Computed values of elastic constant C33, elastic constant C11 and Debye temperature for crystals of three elements

For 11 crystals of three elements, the elastic constant C33, elastic constant C11 and Debye temperature given below were calculated with LDA, using CP2K.

```
crystal            C33 (GPa)  C11 (GPa)  elastic Debye temperature (K)
InBN2 (P-4m2)            449        416                          668.5
Ga2AsP (P3m1)            181        155                          384.6
Ga2PN (P-4m2)            173        244                          499.6
GeSnSe2 (P4/mmm)         173        118                          302.4
AlGa2As3 (P3m1)          150        142                          356.7
GeSn2C (P-4m2)           139        151                          335.0
ZnCd2S3 (P3m1)           123        100                          254.8
Sn2TeS (R-3m)             78        101                          259.9
TlBiS2 (P6_3/mmc)         77         81                          198.4
In4Sb3P (P-4m2)           72         88                          218.0
Mg3SeS2 (I-4m2)           68         87                          321.4
```

Where the elastic constant C11 is higher, the elastic constant C33 is mostly higher too. Contrary to this tendency, the elastic constant C33 of GeSn2C (139 GPa) is lower than that of GeSnSe2 (173 GPa), even though the elastic constant C11 of GeSn2C (151 GPa) is higher than that of GeSnSe2 (118 GPa).

The 4 crystals that contain sulfur have a mean elastic constant C33 of 86 GPa, the others a mean of 191 GPa. Of the crystals listed, InBN2 has the highest elastic constant C33 (449 GPa) and Mg3SeS2 the lowest (68 GPa).